The following 12 crystals of space group Cmmm were calculated with PBEsol. The program was Quantum ESPRESSO 7.5. The table shows their Fermi velocity, density and volume per atom.

```
crystal  mean Fermi velocity (×10⁵ m/s)  density (g/cm³)  volume per atom (Å³)
AlAu                             12.825           11.294                16.463
TaAl3                             5.486            6.760                16.083
TaNb                              5.448           12.950                17.558
Cu3Ir                             5.138           12.809                12.409
Co2WMo                            4.994           13.128                12.575
AgIr                              3.884           16.231                15.350
AgRu                              3.756           11.455                15.144
TiTa                              3.692           11.144                17.048
MnNi2Pt                           3.298           12.421                12.280
FeCo3                             3.107            9.084                10.632
FeNi3                             2.862            9.082                10.601
FeNi2Pt                           2.860           12.751                11.991
```

Crystals with a larger volume per atom tend to have a higher Fermi velocity as well. The rule is not strict. Compare TiTa and Cu3Ir. The volume per atom of TiTa is larger, at 17.048 Å³ against 12.409 Å³. Yet its Fermi velocity is lower: 3.692 ×10⁵ m/s against 5.138 ×10⁵ m/s. TaNb and AlAu also run against the tendency. With 17.558 Å³, the volume per atom of TaNb is larger than the 16.463 Å³ of AlAu. The Fermi velocity of TaNb, at 5.448 ×10⁵ m/s, is lower than that of AlAu, at 12.825 ×10⁵ m/s. Consider the 3 crystals that contain iron. Their mean volume per atom is 11.075 Å³. The remaining crystals average 14.990 Å³.